# A comparison of band gap and formation energy across crystals that contain lithium

Here we consider 11 crystals that contain lithium and report their band gap and formation energy, which were calculated at the PBEsol level with SIESTA 5.4.2.

\begin{tabular}{lrrr}
\hline
crystal & structure & band gap (eV) & formation energy (eV/atom) \\
\hline
LiAg2Sn & Heusler & 0.00 & -0.256 \\
LiInF2 & P4/mmm & 0.55 & -2.051 \\
NaLi3Nb4O12 & R3 & 3.18 & -2.753 \\
LiAlSn2O6 & P4/mmm & 0.00 & -1.372 \\
LiInAg6O4 & R-3m & 0.55 & -0.317 \\
LiAlPbAs2 & Pmmm & 0.00 & -0.026 \\
Li2Ta & Cmmm & 0.00 & 0.461 \\
LiZnAgS2 & I-4m2 & 0.52 & -0.492 \\
LiCo6P4 & P-6m2 & 0.00 & -0.726 \\
LiAu3 & Cu3Au type & 0.00 & -0.345 \\
Li4Hg2SiGeO8 & Pm & 1.54 & -1.864 \\
\hline
\end{tabular}

The highest formation energy in the table belongs to Li2Ta (0.461 eV/atom), and the lowest to NaLi3Nb4O12 (−2.753 eV/atom). The band gap and the formation energy broadly move in opposite directions: where the band gap is larger, the formation energy is usually lower.

An example of an exception is provided by LiInAg6O4 and LiAlSn2O6. The band gap is larger for LiInAg6O4 (0.55 eV) than for LiAlSn2O6 (0.00 eV), but the formation energy is higher for LiInAg6O4, at −0.317 eV/atom against −1.372 eV/atom. If we separate the 4 crystals that contain oxygen from the rest, their mean formation energy is −1.577 eV/atom, against −0.491 eV/atom for the others. Whether all of these crystals can be prepared is not something these calculations can show, and a number of them exist only on paper.